## Table of surface energy, work function and density of states near the Fermi level for films with (10-11) faces that contain germanium

For each of 6 films with (10-11) faces that contain germanium, the table gives the surface energy, work function and density of states near the Fermi level as calculated with PBEsol in the unnamed code.

<table>
<tr><th>crystal</th><th>crystal structure</th><th>film</th><th>surface energy (J/m²)</th><th>work function (eV)</th><th>DOS within 0.2 eV of the Fermi level (states/eV per atom)</th></tr>
<tr><td>GeBi2Te2Se2(10-11)</td><td>R-3m</td><td>7.1 Å</td><td>0.348</td><td>4.83</td><td>0.4</td></tr>
<tr><td>GeSb2Te4(10-11)</td><td>R-3m</td><td>3.8 Å</td><td>0.428</td><td>4.89</td><td>0.5</td></tr>
<tr><td>Cu3Ge(10-11)</td><td>P6_3/mmc</td><td>12.2 Å</td><td>1.433</td><td>4.58</td><td>0.3</td></tr>
<tr><td>HfFe6Ge6(10-11)</td><td>P6/mmm</td><td>3.8 Å</td><td>1.646</td><td>4.60</td><td>0.9</td></tr>
<tr><td>VCo6Ge6(10-11)</td><td>P6/mmm</td><td>3.7 Å</td><td>1.728</td><td>4.64</td><td>1.2</td></tr>
<tr><td>NbCo6Ge6(10-11)</td><td>P6/mmm</td><td>7.5 Å</td><td>1.804</td><td>4.90</td><td>0.8</td></tr>
</table>

Crystals with a higher density of states near the Fermi level tend to have a higher surface energy as well. GeBi2Te2Se2(10-11) is an exception: its density of states near the Fermi level is higher than that of Cu3Ge(10-11) (0.4 states/eV per atom against 0.3 states/eV per atom), yet its surface energy is lower (0.348 J/m² against 1.433 J/m²). The values of density of states near the Fermi level span the interval between Cu3Ge(10-11), with 0.3 states/eV per atom, and VCo6Ge6(10-11), with 1.2 states/eV per atom.